Crystals of space group R3: calculated band gaps

The band gaps reported here for 8 crystals of space group R3 are calculated values. I obtained them with PBEsol, as implemented in VASP 6.6.1, and list them in the table. All calculations start from structures that I relaxed previously with PBE. Unlike the other columns, the mean atomic mass is not a result of the calculations but is fixed by the formula.

| crystal | band gap (eV) | mean atomic mass (u) |
|---|---|---|
| TaV2MoO6 | 0.00 | 47.5 |
| Li2TaAsO6 | 2.65 | 36.6 |
| Y3TiO6 | 0.00 | 41.1 |
| TaV2MoSe6 | 0.00 | 85.3 |
| Li7TaO6 | 4.35 | 23.3 |
| Al7In2Ni6 | 0.00 | 51.4 |
| ScFeBi2O6 | 0.93 | 61.5 |
| YSc2AlO6 | 4.43 | 30.2 |

As a rule, though not without exception, a crystal with a larger band gap has a lower mean atomic mass here. The trend breaks down for ScFeBi2O6 relative to Y3TiO6. Its band gap is larger, at 0.93 eV against 0.00 eV, but its mean atomic mass is higher, at 61.5 u against 41.1 u.

Calculations with PBEsol typically yield band gaps that fall short of experimental values.